# Maximum atomic spin moment and density of states near the Fermi level of films that contain iron

We ran revPBE calculations in GPAW for 11 films that contain iron and report their maximum atomic spin moment and density of states near the Fermi level in the following table. The geometries used here come from an earlier relaxation with PBEsol.

| crystal | crystal structure | film | max. spin moment of an atom (μB) | DOS within 0.2 eV of the Fermi level (states/eV per atom) |
|---|---|---|---|---|
| FeRh(110) | – | 10 Å, Fe at the surface | 3.175 | 0.8 |
| Fe2B(101) | I4/mcm | 8.0 Å | 2.409 | 0.8 |
| Fe4Co(100) | – | 11 Å, Fe at the surface | 2.726 | 0.8 |
| Fe2As(001) | P4/nmm | 5.8 Å | 2.386 | 0.7 |
| FeB(001) | Pnma | 4.0 Å | 2.279 | 0.4 |
| Fe2Co5(100) | C2/m | 4.1 Å | 2.763 | 0.9 |
| MnFeRh2(110) | – | 8 Å, Fe at the surface | 3.260 | 1.0 |
| Fe3NiB4(001) | – | 8 Å, Ni at the surface | 1.775 | 0.7 |
| Mn2Fe3Rh5(110) | – | 10 Å, Mn at the surface | 3.673 | 0.9 |
| Cd3Fe2O5(001) | – | 12 Å, Fe at the surface | 3.544 | 0.8 |
| FeO(101) | P4_2/mmc | 7.3 Å | 3.133 | 0.7 |

Of all entries, Mn2Fe3Rh5(110) has the largest maximum atomic spin moment (3.673 μB), while Fe3NiB4(001) has the smallest (1.775 μB). As a rule, the density of states near the Fermi level tends to be higher where the maximum atomic spin moment is larger.

Against the tendency, the density of states near the Fermi level of Cd3Fe2O5(001) is lower than that of Fe2Co5(100) (0.8 states/eV per atom against 0.9 states/eV per atom), even though Cd3Fe2O5(001) has the larger maximum atomic spin moment (3.544 μB against 2.763 μB). Comparing FeO(101) with Fe2B(101) gives another case of this kind. The maximum atomic spin moment is larger for FeO(101), 3.133 μB against 2.409 μB for Fe2B(101), but the density of states near the Fermi level of FeO(101), at 0.7 states/eV per atom, is lower than the 0.8 states/eV per atom found for Fe2B(101). The mean maximum atomic spin moment is 2.154 μB among the 3 crystals that contain boron and 3.083 μB among all others.